**Table of net spin moment per atom and Fermi velocity for crystals of two elements**

Below are the net spin moment per atom and Fermi velocity for 15 crystals of two elements. I obtained every value from WC calculations run in SIESTA.

| crystal | structure | net moment per atom (μB) | mean Fermi velocity (×10⁵ m/s) |
|---|---|---|---|
| Fe3Au | Cu3Au type | 2.018 | 3.4 |
| Fe2Ni | I4/mmm | 1.868 | 3.7 |
| FeCo3 | Pmmm | 1.813 | 3.2 |
| FeNi | P4/mmm | 1.632 | 4.7 |
| FeTe | rock salt | 1.530 | 2.1 |
| Mn3Ge | Cu3Au type | 1.294 | 1.9 |
| TaFe3 | Fm-3m | 1.274 | 3.3 |
| FeNi3 | Cu3Au type | 1.192 | 3.4 |
| CoNi | R-3m | 1.157 | 3.5 |
| CoPt | P4/mmm | 1.111 | 3.8 |
| CoAg3 | Imm2 | 0.425 | 2.6 |
| CoCu3 | Imm2 | 0.346 | 3.0 |
| TiCo3 | Cu3Au type | 0.260 | 2.4 |
| NiCu | P4/nmm | 0.188 | 2.3 |
| CoRu3 | Imm2 | 0.105 | 3.8 |

The values of Fermi velocity do not follow the net spin moment per atom in any obvious way. Fe3Au comes out with the largest net spin moment per atom in the table, 2.018 μB, while the smallest net spin moment per atom, 0.105 μB, belongs to CoRu3.